The table below lists the density of states near the Fermi level and outward shift of the neighbours of 10 point defects in crystals that contain niobium, which I calculated with PBE in VASP.

```
crystal	crystal structure	defect	DOS within 0.4 eV of the Fermi level (states/eV per atom)	mean outward shift of neighbours (Å)
TaNbVN3	P3m1	Ta-on-V antisite, cell of 24 atoms	0.135	0.03
TaNbC2	P-6m2	Ta-on-Nb antisite, cell of 32 atoms	0.227	-0.01
YNbSi4	Amm2	Y vacancy, cell of 29 atoms	0.329	-0.11
TaNbAl6	C2/m	Nb-on-Al antisite (next to 8 Al, 3 Nb and 1 Ta), cell of 24 atoms	0.335	0.00
Zr3NbN4	I4/mmm	Zr vacancy (site 2 of 3), cell of 31 atoms	0.402	0.04
NbVN2	Pmma	N vacancy (next to 2 Nb and 4 V), cell of 31 atoms	0.462	0.03
Ti2TaNbRu4	P4/mmm	Ru-on-Ta antisite, cell of 32 atoms	0.785	0.11
TaNb2Ru9	P4/mmm	Ta-on-Nb antisite, cell of 24 atoms	1.141	0.00
TiNbCo4	F-43m	Ti vacancy, cell of 23 atoms	1.485	-0.04
NbCo2	cubic Laves	Co vacancy, cell of 23 atoms	1.609	-0.06
```

In this table the density of states near the Fermi level and the outward shift of the neighbours showed no clear relation. In terms of density of states near the Fermi level, the Co vacancy in NbCo2 was at the top with 1.609 states/eV per atom and the Ta-on-V antisite in TaNbVN3 at the bottom with 0.135 states/eV per atom.